# Electron affinity, minimum direct gap and ionisation energy across films with (11-20) faces

For 12 films with (11-20) faces, the table gives the electron affinity, minimum direct gap and ionisation energy as calculated with WC in SIESTA. Relaxation of the structures was done earlier with r2SCAN, not with the method used here.

| crystal | crystal structure | film | electron affinity (eV) | minimum direct gap (eV) | ionisation energy (eV) |
|---|---|---|---|---|---|
| GeSn4Te4Se(11-20) | R3m | 4.3 Å | 3.744 | 0.954 | 4.690 |
| BaS(11-20) | NiAs type | 4.4 Å | 2.148 | 2.214 | 4.362 |
| In5As4P(11-20) | R3m | 6.4 Å | 4.429 | 0.804 | 4.971 |
| TiSiC2(11-20) | P3m1 | 4.9 Å | 3.585 | 0.469 | 3.961 |
| MgZn4Te5(11-20) | R3m | 8.7 Å | 3.248 | 2.129 | 5.377 |
| GaAlN2(11-20) | P3m1 | 6.3 Å | 3.506 | 2.304 | 5.809 |
| Al2GaSb3(11-20) | P3m1 | 4.3 Å | 3.549 | 1.444 | 4.949 |
| Zn5Te4Se(11-20) | R3m | 6.4 Å | 3.580 | 2.030 | 5.378 |
| Ga2In3As5(11-20) | R3m | 8.4 Å | 3.861 | 1.073 | 4.933 |
| AlGa2As3(11-20) | P3m1 | 6.0 Å | 4.792 | 0.581 | 5.110 |
| MgHgTe2(11-20) | R3m | 6.9 Å | 3.731 | 1.556 | 5.287 |
| SiC2(11-20) | P3m1 | 5.9 Å | 4.677 | 0.514 | 5.054 |

- Minimum direct gap and electron affinity mostly run opposite: a larger minimum direct gap usually comes with a smaller electron affinity.
- In5As4P(11-20) goes against this: its minimum direct gap is larger than that of TiSiC2(11-20) (0.804 eV against 0.469 eV), yet its electron affinity is larger (4.429 eV against 3.585 eV).
- The minimum direct gap averages 0.819 eV among the 3 crystals that contain arsenic and 1.513 eV among the rest.